Change in volume per atom and substitution energy of germanium-doped crystals

For 10 germanium-doped crystals, the table gives the change in volume per atom and substitution energy as calculated with HSE06. The calculations were run in VASP.

| crystal | crystal structure | defect | change in volume (%) | substitution energy (eV) |
|---|---|---|---|---|
| BaSi2 | P4_332 | Ge-doped, cell of 48 atoms | 0.3 | -0.174 |
| Cu2HgSiTe4 | I-42m | Ge-doped, cell of 40 atoms | 0.3 | 0.055 |
| SiS2 | I-42d | Ge-doped, cell of 48 atoms | 0.6 | 0.979 |
| MgSe | zinc blende | Ge-doped, cell of 54 atoms | 0.7 | 3.279 |
| Zn2Si2As3P | C2 | Ge-doped, cell of 32 atoms | 1.1 | 1.856 |
| SiN2 | Pa-3 | Ge-doped, cell of 24 atoms | 2.0 | 2.741 |
| SiC | P3m1 | Ge-doped, cell of 70 atoms | 2.3 | 4.599 |
| ZnS | P6_3mc | Ge-doped, cell of 32 atoms | 2.9 | 2.766 |
| B | R-3m | Ge-doped, cell of 48 atoms | 3.2 | 4.884 |
| La2O3 | P-3m1 | Ge-doped, cell of 30 atoms | 5.1 | 8.232 |

Crystals with a higher substitution energy mostly have a larger change in volume per atom as well. This does not hold for Ge-doped MgSe and Ge-doped SiN2. Although Ge-doped MgSe has a higher substitution energy, 3.279 eV against 2.741 eV, its change in volume per atom of 0.7 % is smaller than the 2.0 % of Ge-doped SiN2. On average, the change in volume per atom is 1.1 % for the 6 crystals that contain silicon and 3.0 % for the remaining ones.

All defects here are neutral. Their energies refer to atoms exchanged with the pure elements.